Calculated effective hole mass, effective electron mass and lattice parameter a of crystals of space group P3m1 that contain tellurium

The following table gathers calculated effective hole mass, effective electron mass and lattice parameter a for 6 crystals of space group P3m1 that contain tellurium. The calculations were performed in CP2K at the PBE level.

| crystal | hole mass (mₑ) | electron mass (mₑ) | a (Å) |
|---|---|---|---|
| LiYTeO | 0.34 | 0.88 | 4.062 |
| Zn2TeSe | 0.18 | 0.07 | 4.225 |
| Zn3Te2Se | 0.18 | 0.08 | 4.290 |
| CdPbTeSe | 0.38 | 0.34 | 4.448 |
| ZnCdTe2 | 0.17 | 0.06 | 4.528 |
| Cd4Te3Se | 0.12 | 0.04 | 4.627 |

At 4.627 Å, the lattice parameter a of Cd4Te3Se is the largest in the table, whereas that of LiYTeO, at 4.062 Å, is the smallest. A larger lattice parameter a tends to go with a smaller effective electron mass in this table. Compare CdPbTeSe with Zn2TeSe: the lattice parameter a is larger for CdPbTeSe (4.448 Å, against 4.225 Å), whereas the effective electron mass is larger (0.34 mₑ, against 0.07 mₑ). If one separates the 3 crystals that contain cadmium from the others, the mean lattice parameter a is 4.534 Å in the first group and 4.192 Å in the second.